Crystals with the rock-salt structure and their calculated band gap and lattice parameter a

Below are calculated values of the band gap and lattice parameter a for 10 crystals with the rock-salt structure, obtained with PBEsol+SOC in VASP. The mean atomic mass listed in the table is taken from the formula rather than from the calculations.

| crystal | band gap (eV) | mean atomic mass (u) | a (Å) |
|---|---|---|---|
| SnSe | 0.2 | 98.8 | 5.95 |
| ZnTe | 0.0 | 96.5 | 5.66 |
| TaC | 0.0 | 96.5 | 4.44 |
| CdSe | 0.0 | 95.7 | 5.64 |
| AgF | 0.0 | 63.4 | 4.88 |
| RbF | 5.6 | 52.2 | 5.60 |
| ZrC | 0.0 | 51.6 | 4.67 |
| NaCl | 5.0 | 29.2 | 5.60 |
| KF | 6.1 | 29.0 | 5.31 |
| LiCl | 6.3 | 21.2 | 5.07 |

There is a general tendency for the band gap to be smaller where the mean atomic mass is higher. SnSe and CdSe run against this tendency. Although the mean atomic mass of SnSe is higher, 98.8 u as against 95.7 u, its band gap (0.2 eV) is larger than that of CdSe (0.0 eV).